Mean nearest-neighbour distance and density of crystals of space group P6_3/mmc

We calculated the mean nearest-neighbour distance and density of 14 crystals of space group P6_3/mmc. The method was PET-OMat-S. The calculations ran in UPET. Unlike the other values, the mean atomic mass is fixed by the formula.

```
crystal    mean atomic mass (u)  mean nearest-neighbour distance (Å)  density (g/cm³)
TiZn2                        60                                2.633             6.51
CaH2                         14                                2.322             2.07
ScMn2                        52                                2.556             6.10
MnBe2                        24                                2.169             4.80
YbC6                         35                                1.611             5.84
FeNiGe                       62                                2.413             8.53
NdAl3NiPd                    65                                2.679             6.16
Hf2SnC                      122                                2.481            11.56
HfPd3                       124                                2.813            12.83
Pt2Si3                       95                                2.479             9.67
Ni2Mo                        71                                2.450             9.71
Zr4Al3C6                     40                                2.175             5.33
SnO2                         50                                1.928             2.83
ScRu2                        82                                2.688             8.34
```

Crystals with a higher mean atomic mass mostly have a larger mean nearest-neighbour distance as well. Compare Hf2SnC with NdAl3NiPd. Hf2SnC has a mean atomic mass of 122 u, NdAl3NiPd one of 65 u. Still, Hf2SnC has a smaller mean nearest-neighbour distance, with 2.481 Å against 2.679 Å.